## Results for crystals of space group P3m1 that contain nitrogen: density and lattice parameter a

The following 9 crystals of space group P3m1 that contain nitrogen were calculated with PBEsol+D3 in SIESTA, and the table gives their density and lattice parameter a. Mean atomic masses follow from the formula of each crystal and are not results of the calculations.

| crystal | density (g/cm³) | mean atomic mass (u) | a (Å) |
|---|---|---|---|
| Al6SbAs3N2 | 3.9 | 44.7 | 3.75 |
| MgGeN2 | 4.3 | 31.2 | 3.21 |
| GaAlN2 | 4.8 | 31.2 | 3.14 |
| Ga3AlN4 | 5.5 | 36.5 | 3.16 |
| Ga6SbAs3N2 | 5.6 | 66.1 | 3.78 |
| AlIn2N3 | 6.0 | 49.8 | 3.39 |
| In6SbAs3N2 | 6.0 | 88.6 | 4.07 |
| AlIn5N6 | 6.4 | 57.1 | 3.47 |
| GaInN2 | 6.6 | 53.1 | 3.35 |

The largest lattice parameter a in the table belongs to In6SbAs3N2 (4.07 Å), the smallest to GaAlN2 (3.14 Å). The mean atomic mass and the lattice parameter a broadly rise together: a higher mean atomic mass usually comes with a larger lattice parameter a. A counterexample is GaInN2 against Al6SbAs3N2: its mean atomic mass is higher (53.1 u against 44.7 u), but its lattice parameter a of 3.35 Å is smaller than the 3.75 Å of Al6SbAs3N2. It is not shown here that all of these crystals are obtainable. Several may exist only on paper.